## Crystals that contain indium: mean nearest-neighbour distance, band gap and effective hole mass

Here 13 crystals that contain indium are set side by side by their mean nearest-neighbour distance, band gap and effective hole mass. Every value was computed with r2SCAN using VASP 6.6.1.

```
crystal      structure  mean nearest-neighbour distance (Å)  band gap (eV)  hole mass (mₑ)
YAlIn2N4            Pm                                2.042          1.094            1.50
ScInN2          Pmn2_1                                2.117          1.871            1.08
ScIn5N6           P31m                                2.139          0.992            0.42
YSc4In3N8           Pm                                2.279          1.365            0.63
Al3InAs2P2          P1                                2.415          1.807            0.31
AlIn2P3           Imm2                                2.428          1.817            0.27
Ga4In2As5P          Cm                                2.456          0.592            0.10
Al2GaIn3As6         Pm                                2.497          0.721            0.14
In4AsP3           Amm2                                2.567          0.741            0.15
Mg2InAgSe4       I-42m                                2.588          1.690            0.44
In3As2P           Imm2                                2.588          0.370            0.08
AlIn3Sb2As2         C2                                2.596          0.490            0.08
ScInS2             R3m                                2.718          0.527            0.32
```

At one end of the range stands ScInN2, whose band gap of 1.871 eV is the largest here. At the other end is In3As2P, with 0.370 eV. As a rule, crystals with a larger band gap here also have a larger effective hole mass, though the pattern is not without exceptions. The trend does not always hold. AlIn2P3 has a larger band gap than YAlIn2N4 (1.817 eV against 1.094 eV), yet its effective hole mass is smaller: 0.27 mₑ compared with 1.50 mₑ. A mean band gap of 0.787 eV for the 6 crystals that contain arsenic stands against 1.337 eV for all the others.